Band gap and volume per atom in crystals of space group R3m that contain sulfur from calculations

For 9 crystals of space group R3m that contain sulfur, the band gap and volume per atom were calculated with PBEsol. The calculations were done in the unnamed code. The table shows the results.

```
crystal	band gap (eV)	volume per atom (Å³)
Sn4Te3S5	0.0	26.7
Ga4CdBi4S	0.0	30.3
Cd6Hg2Se5S3	0.0	21.5
Sn4Se7S	0.2	26.0
Zn2CdHgS4	0.6	22.0
Al2CS	0.8	15.3
Zn4CdS5	1.5	20.2
Be4CdSe2S3	2.1	17.1
ZnBeS2	2.7	16.7
```

Of the crystals in the table, 3 contain zinc. Their mean band gap is 1.6 eV. The mean band gap of all others is 0.5 eV. The volume per atom and the band gap seem to move in opposite directions. There may be exceptions to this. Comparing Sn4Se7S and Cd6Hg2Se5S3 shows an exception. The volume per atom is larger for Sn4Se7S (26.0 Å³) than for Cd6Hg2Se5S3 (21.5 Å³). The band gap, however, is larger for Sn4Se7S (0.2 eV) than for Cd6Hg2Se5S3 (0.0 eV).